This table covers 9 crystals that contain nitrogen. For each, the shear modulus, refractive index and bulk modulus were computed with PBEsol. VASP was used. These results do not establish that all of the crystals can be made. Some exist only on paper.

| crystal | structure | shear modulus (GPa) | long-wavelength refractive index | bulk modulus (GPa) |
|---|---|---|---|---|
| Al5B3N8 | Pm | 134.78 | 2.2 | 242 |
| Y2GaInN4 | P2/m | 65.45 | 3.0 | 177 |
| RbN3 | P4/mmm | 6.04 | 1.6 | 21 |
| GaAlN2 | R-3m | 177.68 | 2.5 | 248 |
| Zn2AlPN4 | I-4 | 109.67 | 2.3 | 199 |
| Li9PN2 | R-3m | 22.17 | 2.4 | 42 |
| NaTiCuN2 | P-4m2 | 40.85 | 2.8 | 83 |
| AgNO3 | R-3c | 9.94 | 2.1 | 47 |
| NaLiN2O6 | R-3 | 19.82 | 1.6 | 36 |

A tendency is seen between bulk modulus and shear modulus. Where the bulk modulus is higher, the shear modulus is mostly higher too. AgNO3 is an exception. Its bulk modulus is higher than that of Li9PN2 (47 GPa against 42 GPa). Yet its shear modulus, 9.94 GPa, is lower than that of Li9PN2, 22.17 GPa. Averaged over the 3 crystals that contain aluminium, the bulk modulus is 230 GPa. Averaged over the others, it is 68 GPa.